**Change in volume per atom and distance to the site's neighbours for point defects in crystals that contain arsenic**

Below are 10 point defects in crystals that contain arsenic with their change in volume per atom and distance to the site's neighbours. Each value was computed in GPAW at the PBEsol level.

\begin{tabular}{lrrrr}
\hline
crystal & crystal structure & defect & change in volume (\%) & mean distance to neighbours (Å) \\
\hline
In2AsP & P-4m2 & 25\% Sn & 2.844 & 2.7144 \\
In5As3P2 & R3m & Se-doped, cell of 30 atoms & 1.573 & 2.7420 \\
TaNb3AsP3 & C2 & 16.7\% Se & 1.240 & 2.6096 \\
AlGa2InAs4 & Pm & Si-doped, cell of 32 atoms & 0.533 & 2.4193 \\
TaAs2 & C2/m & 4.17\% Ge & -0.043 & 2.6732 \\
Ga3Sb2As & Cmc2\_1 & 16.7\% Si & -0.135 & 2.5614 \\
AlGa3In2As6 & P3m1 & 16.7\% Si & -0.258 & 2.4323 \\
GaIn2As3 & I-4m2 & 10\% Cd & -0.389 & 2.5922 \\
NbAs & I4\_1md & 5.56\% Mo & -0.434 & 2.5798 \\
GaIn2Sb2As & Imm2 & 25\% Cd & -1.425 & 2.7267 \\
\hline
\end{tabular}

The distance to the site's neighbours and the change in volume per atom show no clear relation in this table. Top of the range in distance to the site's neighbours: Se-doped In5As3P2, 2.7420 Å. Bottom: Si-doped AlGa2InAs4, 2.4193 Å.